This table holds mean nearest-neighbour distance, density of states near the Fermi level, formation energy and density of 11 crystals that contain aluminium, each computed with PBE using CP2K 2026.2.

| crystal | structure | mean nearest-neighbour distance (Å) | DOS within 0.2 eV of the Fermi level (states/eV per atom) | formation energy (eV/atom) | density (g/cm³) |
|---|---|---|---|---|---|
| AlGaO3 | cubic perovskite | 1.9896 | 0.45 | -1.5265 | 4.84 |
| Al2GaCu2 | P3m1 | 2.5031 | 0.35 | -0.1156 | 5.44 |
| Al4CuAg | Cmmm | 2.5558 | 0.31 | 0.0871 | 4.30 |
| KAlTeS | Pmm2 | 2.6036 | 0.06 | -0.8772 | 2.85 |
| Al5Co | P2/m | 2.6098 | 0.37 | -0.1301 | 3.69 |
| Ta3Nb3Al2 | Pmm2 | 2.6394 | 1.40 | -0.1504 | 10.32 |
| TiAlW2 | Heusler | 2.7304 | 1.53 | 0.2306 | 11.72 |
| LaAlNi | P-62m | 2.7939 | 0.73 | -0.4817 | 6.06 |
| ZnAl | WC type | 2.8139 | 0.34 | 0.0608 | 4.75 |
| LuAl2 | cubic Laves | 2.8925 | 0.58 | -0.4899 | 6.57 |
| Al5In2 | I4/mmm | 2.9095 | 0.40 | 0.1248 | 4.36 |

Crystals with a higher density of states near the Fermi level mostly have a higher density. Al5Co and ZnAl run against this: Al5Co has the higher density of states near the Fermi level (0.37 states/eV per atom against 0.34 states/eV per atom), yet its density is lower, 3.69 g/cm³ against 4.75 g/cm³. The density spans 2.85 g/cm³ (KAlTeS) to 11.72 g/cm³ (TiAlW2).